Values of outward shift of the neighbours, defect formation energy and maximum shift of a host atom obtained for point defects in crystals that contain niobium

Using VASP 6.6.1 with PBEsol, the outward shift of the neighbours, defect formation energy and maximum shift of a host atom were computed for 11 point defects in crystals that contain niobium. The table below summarises the results.

```
crystal    crystal structure                                              defect  mean outward shift of neighbours (Å)  defect formation energy (eV)  max. shift of a host atom (Å)
Sr2NbRuO6               I4/m                        Sr vacancy, cell of 29 atoms                                  0.04                         4.937                          0.262
NaLiNb2O6                 R3                 Li-on-Na antisite, cell of 40 atoms                                 -0.08                        -0.282                          0.134
TiNbRu2              Heusler                 Ti-on-Nb antisite, cell of 32 atoms                                 -0.02                        -1.265                          0.024
NaNbO3                   R-3                        Na vacancy, cell of 39 atoms                                  0.07                         5.143                          0.161
TaNbAg2O6                R-3                 Nb-on-Ta antisite, cell of 40 atoms                                  0.00                         0.601                          0.006
Lu2TaNbO8                 P2   Nb-on-Lu antisite (site 2 of 2), cell of 24 atoms                                 -0.07                         4.905                          0.118
TaNbN2                 P-3m1                        Ta vacancy, cell of 31 atoms                                  0.04                         1.767                          0.073
Ta2Nb3CN4                 Cm  Nb vacancy (next to 3 C and 3 N), cell of 29 atoms                                  0.13                         4.422                          0.144
Nb2AlC              P6_3/mmc                        Al vacancy, cell of 31 atoms                                 -0.01                         3.412                          0.074
K2TaNbO6               Fm-3m                         O vacancy, cell of 29 atoms                                  0.09                         5.812                          0.113
Ta3NbO10                Amm2           O vacancy (site 5 of 6), cell of 27 atoms                                 -0.17                         6.011                          0.274
```

Across these crystals, the outward shift of the neighbours varied without any evident pattern with respect to the defect formation energy.